Calculated values of density and mean nearest-neighbour distance: crystals of space group Cmcm

Listed here are 6 crystals of space group Cmcm together with their density and mean nearest-neighbour distance, as calculated in UPET at the PET-MAD-S 1.6 level. The mean atomic mass given for each crystal follows from its formula alone.

```
crystal  density (g/cm³)  mean atomic mass (u)  mean nearest-neighbour distance (Å)
CaSi               2.380                  34.1                                2.767
SrSi               3.462                  57.9                                2.876
MgTi2O5            3.648                  25.0                                1.887
BaSi               4.370                  82.7                                2.949
SrIn2Pt            8.627                 128.1                                2.887
GaMo               9.230                  82.8                                2.572
```

GaMo has the highest density in the table, at 9.230 g/cm³, while CaSi has the lowest, at 2.380 g/cm³. Where the density is higher, the mean atomic mass is usually higher too, although the relation is not strict.

MgTi2O5 does not follow this pattern: its density is higher than that of CaSi (3.648 g/cm³ against 2.380 g/cm³), yet its mean atomic mass is lower (25.0 u against 34.1 u). More room per atom, 23.780 Å³ against 11.381 Å³, explains why CaSi is less dense than MgTi2O5 although its atoms are heavier. Density being mean atomic mass divided by volume per atom, the volume wins out here. Going down the group for one element, as in CaSi 2.380 g/cm³, SrSi 3.462 g/cm³, BaSi 4.370 g/cm³, the density grows with each step.